Comparing band gap and effective electron mass across crystals of two elements

For this part of the report we calculated the band gap and effective electron mass of 8 crystals of two elements using GLLB-SC in GPAW 26.7.0, and the results are collected in the table. For the crystal structures we relied on a previous relaxation done with PBE. Only the mean atomic mass is not a calculated result here. It follows from the formula alone.

| crystal | mean atomic mass (u) | band gap (eV) | electron mass (mₑ) |
|---|---|---|---|
| HgS (P3_221) | 116.33 | 3.186 | 0.635 |
| Cs2O (R-3m) | 93.94 | 3.554 | 0.520 |
| Sn3N4 (I-43d) | 58.88 | 0.981 | 0.119 |
| CdF2 (Pbcn) | 50.14 | 6.031 | 0.520 |
| TiO2 (Pnma) | 26.62 | 5.283 | 2.531 |
| TiO2 (P3_121) | 26.62 | 5.728 | 1.437 |
| Si3N4 (Fd-3m) | 20.04 | 5.790 | 0.409 |
| SiO2 (P4_12_12) | 20.03 | 9.755 | 0.585 |

When we compare the band gap with the mean atomic mass, we see that a larger band gap usually comes with a lower mean atomic mass. One case that goes against this is CdF2 compared with TiO2 (Pnma). With a band gap of 6.031 eV against 5.283 eV, CdF2 has the larger band gap, but its mean atomic mass of 50.14 u is higher than the 26.62 u of TiO2 (Pnma). The band gap ranges from 0.981 eV for Sn3N4 up to 9.755 eV for SiO2.